### Calculated maximum atomic spin moment and maximum shift of a host atom for a set of point defects in crystals that contain gallium

For each of 15 point defects in crystals that contain gallium, we calculated the maximum atomic spin moment and maximum shift of a host atom with PBEsol, using the unnamed code.

```json
[
  {"crystal": "GaMo4S8", "crystal structure": "F-43m", "defect": "Ga-on-Mo antisite, cell of 26 atoms", "max. spin moment of an atom (μB)": 0.00, "max. shift of a host atom (Å)": 0.240},
  {"crystal": "Cs2LiGaF6", "crystal structure": "P-3m1", "defect": "Cs vacancy, cell of 29 atoms", "max. spin moment of an atom (μB)": 0.06, "max. shift of a host atom (Å)": 0.113},
  {"crystal": "ScAl2GaN4", "crystal structure": "Pm", "defect": "H interstitial, +3% biaxial strain in the (010) plane, cell of 33 atoms", "max. spin moment of an atom (μB)": 0.19, "max. shift of a host atom (Å)": 0.327},
  {"crystal": "AlGaS3", "crystal structure": "R3c", "defect": "S-on-Al antisite, cell of 40 atoms", "max. spin moment of an atom (μB)": 0.20, "max. shift of a host atom (Å)": 0.220},
  {"crystal": "GaInCu2O4", "crystal structure": "Pmma", "defect": "In vacancy, cell of 31 atoms", "max. spin moment of an atom (μB)": 0.25, "max. shift of a host atom (Å)": 0.131},
  {"crystal": "Ga3AsN2", "crystal structure": "Cmc2_1", "defect": "Ga vacancy (3-fold site), cell of 35 atoms", "max. spin moment of an atom (μB)": 0.26, "max. shift of a host atom (Å)": 0.702},
  {"crystal": "CeGaNi2As", "crystal structure": "I4mm", "defect": "Ce vacancy, cell of 24 atoms", "max. spin moment of an atom (μB)": 0.27, "max. shift of a host atom (Å)": 0.216},
  {"crystal": "GaAlN2", "crystal structure": "P-4m2", "defect": "N interstitial, cell of 33 atoms", "max. spin moment of an atom (μB)": 0.30, "max. shift of a host atom (Å)": 0.782},
  {"crystal": "ZnGa2O4", "crystal structure": "spinel", "defect": "Zn vacancy, cell of 27 atoms", "max. spin moment of an atom (μB)": 0.38, "max. shift of a host atom (Å)": 0.110},
  {"crystal": "LuGaO3", "crystal structure": "Cm", "defect": "Lu vacancy (6-fold site), cell of 29 atoms", "max. spin moment of an atom (μB)": 0.40, "max. shift of a host atom (Å)": 0.369},
  {"crystal": "Sc2GaInO6", "crystal structure": "R3", "defect": "Sc vacancy (site 2 of 2), cell of 39 atoms", "max. spin moment of an atom (μB)": 0.44, "max. shift of a host atom (Å)": 0.373},
  {"crystal": "ScAl3Ga2N6", "crystal structure": "Cm", "defect": "Ga vacancy (site 1 of 2), cell of 35 atoms", "max. spin moment of an atom (μB)": 0.45, "max. shift of a host atom (Å)": 0.272},
  {"crystal": "GaCuW2O8", "crystal structure": "P2", "defect": "Cu-on-W antisite (6-fold site), cell of 24 atoms", "max. spin moment of an atom (μB)": 0.71, "max. shift of a host atom (Å)": 0.153},
  {"crystal": "GaFe3Ge2", "crystal structure": "P6/mmm", "defect": "B interstitial, cell of 37 atoms", "max. spin moment of an atom (μB)": 1.59, "max. shift of a host atom (Å)": 0.309},
  {"crystal": "TbYGa4", "crystal structure": "P6/mmm", "defect": "Y-on-Tb antisite, cell of 24 atoms", "max. spin moment of an atom (μB)": 5.90, "max. shift of a host atom (Å)": 0.014}
]
```

Of all the crystals in the table, the N interstitial in GaAlN2 has the largest maximum shift of a host atom (0.782 Å) and the Y-on-Tb antisite in TbYGa4 has the smallest maximum shift of a host atom (0.014 Å). Set against the maximum atomic spin moment, the maximum shift of a host atom of these crystals shows no evident trend. Mean maximum shift of a host atom: 0.521 Å for the 4 crystals that contain nitrogen, 0.204 Å for all others.